The band gaps in this table belong to 16 crystals that contain oxygen and result from calculations with optB88-vdW in VASP. All calculations use geometries relaxed beforehand with PBE. The formula alone fixes the mean atomic mass, so this column does not come from the calculations.

| crystal | structure | mean atomic mass (u) | band gap (eV) |
|---|---|---|---|
| NbSnPb2O6 | P4/mmm | 72.20 | 0.00 |
| HfO2 | fluorite | 70.16 | 3.78 |
| CaLaTa2O6 | Fm-3m | 63.69 | 0.00 |
| NbBiO4 | Pnna | 60.98 | 3.03 |
| Ba2ZrSnO6 | P4/mmm | 58.06 | 1.97 |
| In2O3 | Pbcn | 55.53 | 0.77 |
| TaSbO5 | Cmcm | 54.67 | 0.79 |
| HfSiO4 | I4_1md | 45.10 | 3.24 |
| LiLaRu2O6 | P4/mmm | 44.40 | 0.00 |
| ZrO2 | rutile | 41.07 | 3.56 |
| CaLaFe2O6 | Fm-3m | 38.67 | 0.00 |
| Ca3Ru2O7 | I4/mmm | 36.20 | 0.00 |
| InBO3 | R-3c | 34.73 | 2.66 |
| Ti2MnNiO6 | R3 | 30.54 | 0.25 |
| CaTi4O8 | R-3m | 27.66 | 0.00 |
| SiO2 | fluorite | 20.03 | 1.76 |

Knowing the mean atomic mass of a crystal here tells you little about its band gap. The mean band gap is 0.00 eV for the 4 crystals that contain calcium and 1.82 eV for the rest. Compare HfSiO4 with LiLaRu2O6. Their mean atomic masses almost match, at 45.10 u and 44.40 u, while their band gaps differ clearly, at 3.24 eV and 0.00 eV.

Not every crystal here is known to exist. Calculations of this kind do not show which ones can be made.